**Results for crystals of two elements: electronic permittivity, static permittivity and mean nearest-neighbour distance**

We calculated the electronic permittivity, static permittivity and mean nearest-neighbour distance of 6 crystals of two elements with LDA in VASP. The table reports the results.

| crystal | structure | electronic relative permittivity | static relative permittivity | mean nearest-neighbour distance (Å) |
|---|---|---|---|---|
| CaTe | rock salt | 7.11 | 12.3 | 3.1107 |
| GaN | zinc blende | 5.73 | 10.0 | 1.9316 |
| SnO2 | P3_121 | 4.42 | 10.3 | 1.9474 |
| SnF2 | fluorite | 3.94 | 202.6 | 2.4763 |
| GeO2 | P3_221 | 3.24 | 6.5 | 1.7410 |
| SrF2 | fluorite | 2.33 | 6.5 | 2.4580 |

The mean nearest-neighbour distance ranges from 1.7410 Å for GeO2 to 3.1107 Å for CaTe. The mean nearest-neighbour distance and the static permittivity mostly rise together in this table. SrF2 and GaN form an exception. The mean nearest-neighbour distance of SrF2 (2.4580 Å) is larger than that of GaN (1.9316 Å). Even so, the static permittivity of SrF2 (6.5) is lower than that of GaN (10.0).